For a first look at crystals that contain scandium, the table shows the minimum direct gaps of 12 of them, as calculated with PBE0 in the unnamed plane-wave code. The crystal structures themselves come from an earlier relaxation with PBEsol, a separate method. The mean atomic mass in the table is not a result of the calculations. It follows directly from the chemical formula.

```
crystal     structure  minimum direct gap (eV)  mean atomic mass (u)
YSc2Al3N6          Cm                    4.599                  28.7
Sc3AlIn2N6       P31m                    3.756                  39.6
Sc2O3            Ia-3                    6.480                  27.6
SrSc2ZrO6         R32                    5.391                  36.5
Sc3GaN4          R-3m                    3.458                  32.6
ScTlTe2        I4/mcm                    2.416                 126.1
LuScF6           P2/m                    8.695                  41.7
ScZnInO4          R3m                    4.228                  41.3
Sc4InN5          R-3m                    3.269                  36.5
Sc3InN4          R-3m                    3.555                  38.2
ScAlN2           R-3m                    3.437                  25.0
NaScZn4N4        P2/m                    2.768                  38.5
```

Of all the crystals in the table, LuScF6 has the largest minimum direct gap, 8.695 eV, and ScTlTe2 has the smallest, 2.416 eV. If you compare the mean atomic mass with the minimum direct gap, no clear pattern shows up in this table. Averaged over the 7 crystals that contain nitrogen, the minimum direct gap is 3.549 eV. Over all the others, it is 5.442 eV.